Computed effective hole mass, band gap and effective electron mass for crystals that contain cadmium

The table below lists the effective hole mass, band gap and effective electron mass of 11 crystals that contain cadmium, all calculated with r2SCAN in VASP. The atomic positions and cell shapes were relaxed in advance, using PBEsol.

| crystal | structure | hole mass (mₑ) | band gap (eV) | electron mass (mₑ) |
|---|---|---|---|---|
| MgCd3O4 | P3m1 | 0.47 | 0.50 | 0.144 |
| Cd2Pb3SeS4 | R3m | 0.32 | 0.86 | 0.215 |
| Cd6Te3Se2S | Pm | 0.23 | 0.94 | 0.099 |
| CdCN2 | I-42d | 1.70 | 2.87 | 0.766 |
| MgCdO2 | P3m1 | 0.86 | 1.24 | 0.248 |
| Zn2CdHgS4 | P3m1 | 0.43 | 1.20 | 0.147 |
| Mg2ZnCdS4 | Cm | 0.58 | 2.74 | 0.225 |
| Cd2PI | R3m | 0.18 | 0.46 | 0.112 |
| Mg3CdO4 | P-43m | 1.52 | 2.63 | 0.310 |
| MgCdGeSnO6 | R3 | 1.93 | 2.21 | 0.256 |
| In2CdSe4 | I-4 | 0.30 | 1.39 | 0.139 |

A larger effective hole mass mostly goes with a larger effective electron mass here, although the trend is not strict. Not every crystal fits, though. MgCd3O4 has a larger effective hole mass than Cd2Pb3SeS4 (0.47 mₑ against 0.32 mₑ), yet a smaller effective electron mass (0.144 mₑ against 0.215 mₑ). No crystal here goes above the effective electron mass of CdCN2, which is 0.766 mₑ, or below that of Cd6Te3Se2S, which is 0.099 mₑ.